Change in volume per atom and distance to the site's neighbours of point defects in crystals that contain tin

Here we compare 11 point defects in crystals that contain tin by their change in volume per atom and distance to the site's neighbours. All values come from calculations with PBEsol in GPAW.

\begin{tabular}{lrrrr}
\hline
crystal & crystal structure & defect & change in volume (\%) & mean distance to neighbours (Å) \\
\hline
Si4Ge9Sn3 & P3m1 & 25\% B & -5.1 & 2.30 \\
GeSn & zinc blende & 12.5\% Al & -2.6 & 2.50 \\
SnPbTeSe & R3m & 14.3\% Sb & -0.3 & 3.06 \\
SiGe5Sn2 & P3m1 & 12.5\% In & -0.1 & 2.56 \\
Cu2ZnSnS4 & I-42m & Lu-doped, cell of 32 atoms & 0.5 & 2.52 \\
Si3Ge4Sn & Amm2 & 6.25\% Sb, +2.4\% biaxial strain in the (001) plane & 0.6 & 2.66 \\
Cu2ZnSnSe4 & I-4 & Mn-doped, +2.4\% biaxial strain in the (001) plane, cell of 32 atoms & 1.1 & 2.49 \\
Si3Ge5Sn2 & R3m & Sb-doped, cell of 30 atoms & 1.9 & 2.70 \\
Ag3Au3Sn2 & P-6m2 & 25\% Bi & 2.2 & 3.02 \\
Ba2TiSnO6 & Fm-3m & Sb-doped, cell of 40 atoms & 2.4 & 2.04 \\
Cu3Sn & Pmmn & 25\% Bi & 3.0 & 2.82 \\
\hline
\end{tabular}

The change in volume per atom ranges from -5.1 % for Si4Ge9Sn3 with 25% B to 3.0 % for Cu3Sn with 25% Bi. Knowing the change in volume per atom of a crystal in this table tells us little about its distance to the site's neighbours. Crystals that contain germanium, 5 in this table, reach a mean change in volume per atom of -1.1 %, while the others average 1.5 %.